## Computed density and formation energy for a set of crystals that contain platinum

We begin with a table of 19 crystals that contain platinum and their density and formation energy. The values come from calculations with PBE, carried out in VASP 6.6.1. We should keep in mind that the mean atomic mass is taken from the formula. It is not a calculated result.

```
crystal	structure	density (g/cm³)	mean atomic mass (u)	formation energy (eV/atom)
Pt2Ir2Si3Ge	Pm	12.640	116.4	-0.657
PtRu5	Pmmm	13.758	116.7	0.060
PdPt4	R-3m	18.970	177.3	-0.016
In2Cd3Pt3	Pmm2	12.626	144.0	-0.173
Al8Cu3Pt	C2	5.433	50.1	-0.310
Y2Pt2SbP	R3m	8.819	120.1	-1.120
CaCu3Pt4O12	Im-3	9.106	60.2	-0.750
Ga2Pt3Sb2	C2/m	11.245	138.3	-0.491
Co2PtRuSi8	Pmm2	6.208	53.2	-0.413
Au3Pt	Cu3Au type	18.857	196.5	0.035
Ti2PdPtSiGe	Pmm2	7.932	83.0	-0.768
NiPt	CsCl type	15.846	126.9	-0.016
CoNiPt2Si4	Pm	9.466	77.5	-0.614
CoPt3Ge4	Pm	12.202	116.8	-0.414
AlPtW6	Pm-3	17.383	165.6	-0.054
FePt3	Cu3Au type	17.840	160.3	-0.197
Zn3Pt3SiSn	Amm2	12.016	116.0	-0.263
CoNi9Pt2	Cmmm	11.468	81.4	-0.042
Ti4NiPt3Si4	P-43m	7.977	79.0	-0.890
```

The formation energy of PtRu5, 0.060 eV/atom, is the highest in the table, while that of Y2Pt2SbP, -1.120 eV/atom, is the lowest. Crystals with a higher density tend to have a higher formation energy as well. The tendency is not without exceptions. Compare Pt2Ir2Si3Ge with Al8Cu3Pt: the density of Pt2Ir2Si3Ge, 12.640 g/cm³, is higher than the 5.433 g/cm³ of Al8Cu3Pt, and yet the formation energy of Pt2Ir2Si3Ge, -0.657 eV/atom, is lower than that of Al8Cu3Pt, -0.310 eV/atom. The same kind of exception appears for CaCu3Pt4O12 and Co2PtRuSi8. Although the density of CaCu3Pt4O12 (9.106 g/cm³) is higher than that of Co2PtRuSi8 (6.208 g/cm³), the formation energy of CaCu3Pt4O12 (-0.750 eV/atom) is lower than that of Co2PtRuSi8 (-0.413 eV/atom). The density is almost the same for Pt2Ir2Si3Ge and In2Cd3Pt3, at 12.640 g/cm³ and 12.626 g/cm³. Their formation energies, -0.657 eV/atom and -0.173 eV/atom, differ clearly. Among the crystals, 6 contain silicon. Their mean formation energy is -0.601 eV/atom, against -0.268 eV/atom for the other crystals.